### Calculated formation energy, mean nearest-neighbour distance and minimum direct gap of crystals of space group C2/m

The following 12 crystals of space group C2/m were calculated with LDA in Quantum ESPRESSO 7.5, and the table gives their formation energy, mean nearest-neighbour distance and minimum direct gap. Unlike the other columns, the mean atomic mass is obtained from the formula and not computed.

| crystal | mean atomic mass (u) | formation energy (eV/atom) | mean nearest-neighbour distance (Å) | minimum direct gap (eV) |
|---|---|---|---|---|
| Al2O3 | 20 | −3.3844 | 1.7796 | 5.06 |
| Li2HfO3 | 40 | −3.1385 | 1.9434 | 4.67 |
| AlGaO3 | 29 | −2.8044 | 1.8317 | 3.43 |
| Sr3Ca2O5 | 42 | −3.1850 | 2.4086 | 3.30 |
| In2Si2O7 | 36 | −2.6200 | 1.7078 | 3.12 |
| TiO2 | 27 | −3.4297 | 1.8395 | 3.04 |
| VCd2AsO7 | 42 | −1.8188 | 1.7913 | 2.85 |
| Sc2AlIn3N6 | 45 | −0.9931 | 2.1553 | 2.62 |
| ScAlInN3 | 38 | −1.1671 | 2.0819 | 2.57 |
| MgZn2O3 | 34 | −2.0859 | 2.0906 | 2.42 |
| AlInO3 | 38 | −2.5476 | 1.9086 | 2.25 |
| AlInCu2O4 | 42 | −1.8183 | 1.8636 | 1.36 |

A higher formation energy mostly goes with a smaller minimum direct gap in this set. The tendency does not hold for Li2HfO3 compared with TiO2. With a higher formation energy (−3.1385 eV/atom, against −3.4297 eV/atom for TiO2), Li2HfO3 has a larger minimum direct gap, 4.67 eV against 3.04 eV.

Al2O3 has the largest minimum direct gap in this set (5.06 eV). The smallest value is that of AlInCu2O4 (1.36 eV). A similar formation energy does not imply a similar minimum direct gap: Al2O3 and TiO2 have formation energies of −3.3844 eV/atom and −3.4297 eV/atom, but minimum direct gaps of 5.06 eV and 3.04 eV. Averaged over the 5 crystals that contain indium, the minimum direct gap is 2.38 eV, against 3.54 eV for the remaining crystals.